A table of mean nearest-neighbour distance and surface energy for films with (001) faces that contain iron

The 10 films with (001) faces that contain iron in the following table are characterised by their mean nearest-neighbour distance and surface energy, each value being the result of a calculation with MEAM in LAMMPS.

| crystal | crystal structure | film | mean nearest-neighbour distance (Å) | surface energy (J/m²) |
|---|---|---|---|---|
| Fe2Co(001) | Fmmm | 18.1 Å | 2.4437 | 2.405 |
| MnFe2Co2(001) | C2/m | 13.3 Å | 2.4080 | 2.181 |
| FeNi2(001) | I4/mmm | 10.6 Å | 2.4741 | 2.095 |
| Fe2Ni(001) | I4/mmm | 16.6 Å | 2.5193 | 2.469 |
| FeCo(001) | Imma | 15.9 Å | 2.4334 | 2.457 |
| Fe(001) | bcc | 5.7 Å | 2.4663 | 2.506 |
| Fe3Ni2(001) | Immm | 20.0 Å | 2.4759 | 2.186 |
| FeCo4(001) | Immm | 18.9 Å | 2.4501 | 2.058 |
| Al3Fe4(001) | I4/mmm | 9.8 Å | 2.4956 | 1.361 |
| Fe2Co3(001) | I4/mmm | 21.2 Å | 2.4467 | 2.744 |

Among these crystals the mean nearest-neighbour distance is largest for Fe2Ni(001), at 2.5193 Å, and smallest for MnFe2Co2(001), at 2.4080 Å. The surface energy and the mean nearest-neighbour distance of these crystals do not appear to be related in any clear way.